# Crystals of space group Cc compared by Poisson's ratio, formation energy and transverse speed of sound

Values of Poisson's ratio, formation energy and transverse speed of sound were computed with PET-OMat-S in UPET for 10 crystals of space group Cc. They are listed below.

```
crystal,Poisson's ratio,formation energy (eV/atom),transverse speed of sound (km/s)
NbAlBi,0.30,0.0709,2.2
NbInBi,0.29,0.0506,2.0
NbGaBi,0.29,0.0111,2.1
NbSnBi,0.28,-0.0449,2.2
InAgSeS,0.35,-0.4361,1.7
LiPSe2,0.16,-0.5212,2.0
Pd3PtSi3Ge,0.33,-0.5248,2.5
HfGe2N4,0.24,-0.5349,3.5
TiMoN2,0.26,-1.0078,4.7
ScAgSeS,0.42,-1.0551,1.4
```

The formation energy ranges from −1.0551 eV/atom for ScAgSeS to 0.0709 eV/atom for NbAlBi. Comparing the formation energy with the transverse speed of sound for these crystals gives no clear relation. Of the crystals in the table, 4 contain bismuth. Their mean formation energy is 0.0219 eV/atom, while that of the others is −0.6800 eV/atom. The formation energy does not change monotonically along NbAlBi 0.0709 eV/atom, NbGaBi 0.0111 eV/atom, NbInBi 0.0506 eV/atom, although only one element is replaced by the members of its group.